For 10 crystals that contain nitrogen, the minimum direct gaps were calculated with r2SCAN, using the unnamed code, and the results are collected in the following table. The calculations were performed on structures previously relaxed with PBE. The mean atomic mass is not a result of the calculations but follows directly from the chemical formula.

| crystal | mean atomic mass (u) | minimum direct gap (eV) |
|---|---|---|
| HfNbCrN3 (P3m1) | 61 | 0.44 |
| Ga2InN3 (P6_3mc) | 49 | 0.79 |
| YScInN3 (P3m1) | 48 | 2.45 |
| Y2Sc2AlIn3N8 (P2) | 47 | 1.53 |
| InAlN2 (P3m1) | 42 | 0.59 |
| Sc3InN4 (C2/m) | 38 | 1.35 |
| ZrSi2Ge2SnN8 (Pm) | 37 | 2.26 |
| Si5PbN8 (Pm) | 33 | 1.96 |
| Si2GeN4 (Cc) | 26 | 3.83 |
| Si5GeN8 (Pm) | 23 | 4.60 |

A tendency can be seen in the table: where the minimum direct gap is larger, the mean atomic mass is usually lower. If YScInN3 is compared with Sc3InN4, the tendency is seen to be reversed. The minimum direct gap of YScInN3 (2.45 eV) is larger than that of Sc3InN4 (1.35 eV), whereas its mean atomic mass (48 u) is higher than that of Sc3InN4 (38 u). Of the crystals listed, Si5GeN8 has the largest minimum direct gap (4.60 eV), while HfNbCrN3 has the smallest minimum direct gap (0.44 eV). The calculations do not decide whether all the crystals can be made, and some of them have not been made at all.